## Computed elastic constant C33, volume per atom, Young's modulus and bulk modulus of crystals that contain selenium

This table holds calculated values, not measured ones: the elastic constant C33, volume per atom, Young's modulus and bulk modulus of 11 crystals that contain selenium, obtained with PET-OMat-S+D3(BJ) in UPET 0.3.1.

| crystal | structure | C33 (GPa) | volume per atom (Å³) | Young's modulus (GPa) | bulk modulus (GPa) |
|---|---|---|---|---|---|
| Ga2TeSe | P-3m1 | 37.57 | 27.27 | 42.7 | 27.98 |
| InSe | P-6m2 | 40.76 | 29.29 | 38.2 | 29.15 |
| Al6Ga2Te2Se3S3 | P3m1 | 37.67 | 24.61 | 47.3 | 30.61 |
| La2Se3 | R-3m | 32.56 | 31.78 | 34.7 | 31.52 |
| SnSb2Te2Se2 | R3m | 38.26 | 29.02 | 41.1 | 36.86 |
| ZrSeS | P3m1 | 48.85 | 23.17 | 66.4 | 40.39 |
| Sb2Se3 | R-3m | 46.97 | 26.46 | 51.2 | 40.49 |
| Bi2TeSe | P3m1 | 56.19 | 31.49 | 48.1 | 41.71 |
| Ge3SeS5 | P3m1 | 40.93 | 20.24 | 52.4 | 43.89 |
| Cd2HgSe3 | P3m1 | 75.85 | 28.97 | 37.3 | 48.68 |
| Zn2SeS | P-4m2 | 93.56 | 21.02 | 80.2 | 69.44 |

Crystals with a larger volume per atom mostly have a lower Young's modulus. Bi2TeSe and Cd2HgSe3 go against this: with 31.49 Å³ against 28.97 Å³, Bi2TeSe has the larger volume per atom, while its Young's modulus (48.1 GPa) is higher than that of Cd2HgSe3 (37.3 GPa). If I take the 4 crystals that contain sulfur, their volumes per atom average 22.26 Å³. For the rest of the table the average is 29.18 Å³.